### Table of band gap, transverse speed of sound and longitudinal speed of sound for crystals of two elements

For 6 crystals of two elements, the band gap, transverse speed of sound and longitudinal speed of sound were calculated with rev-vdW-DF2 using VASP, and the results are collected below.

| crystal | structure | band gap (eV) | transverse speed of sound (km/s) | longitudinal speed of sound (km/s) |
|---|---|---|---|---|
| WO3 | P6/mmm | 0.5 | 4.22 | 7.3 |
| MgO | rock salt | 4.8 | 6.01 | 9.6 |
| YZn | CsCl type | 0.0 | 2.42 | 4.3 |
| HfN | rock salt | 0.0 | 3.41 | 6.0 |
| SiC | wurtzite | 2.3 | 7.64 | 12.1 |
| HfTe2 | Pa-3 | 0.0 | 1.83 | 3.6 |

A larger band gap mostly goes with a higher transverse speed of sound, though not in every case. Exceptions exist. One is MgO, whose band gap of 4.8 eV is larger than the 2.3 eV of SiC, while its transverse speed of sound of 6.01 km/s is lower than the 7.64 km/s of SiC.